# Calculated Debye temperature and longitudinal speed of sound of crystals of space group P-4m2

For 12 crystals of space group P-4m2, the table gives the Debye temperature and longitudinal speed of sound as calculated with PBEsol in VASP 6.6.1.

| crystal | elastic Debye temperature (K) | longitudinal speed of sound (km/s) |
|---|---|---|
| YAlN2 | 416 | 6.763 |
| TlCuTe2 | 162 | 3.087 |
| GaInAs2 | 272 | 4.349 |
| GaInN2 | 469 | 6.228 |
| YScNi2Bi2 | 303 | 4.357 |
| InNiSb2 | 121 | 3.187 |
| GaBP2 | 619 | 7.736 |
| Be2SeS | 548 | 6.944 |
| Hf2Ni2GeSn | 365 | 4.970 |
| Li2ZnCdAs2 | 337 | 4.563 |
| GaInP2 | 350 | 5.334 |
| HgCdTe2 | 145 | 2.949 |

No crystal here exceeds GaBP2 in Debye temperature, and none falls below InNiSb2. In most cases, where the Debye temperature is higher, the longitudinal speed of sound is higher too.

TlCuTe2 and InNiSb2 depart from this pattern. The Debye temperature is higher for TlCuTe2 (162 K) than for InNiSb2 (121 K), yet the longitudinal speed of sound of TlCuTe2, at 3.087 km/s, is lower than the 3.187 km/s found for InNiSb2. Along GaInN2 469 K, GaInP2 350 K, GaInAs2 272 K, where a single element moves down its group, the Debye temperature drops at every step.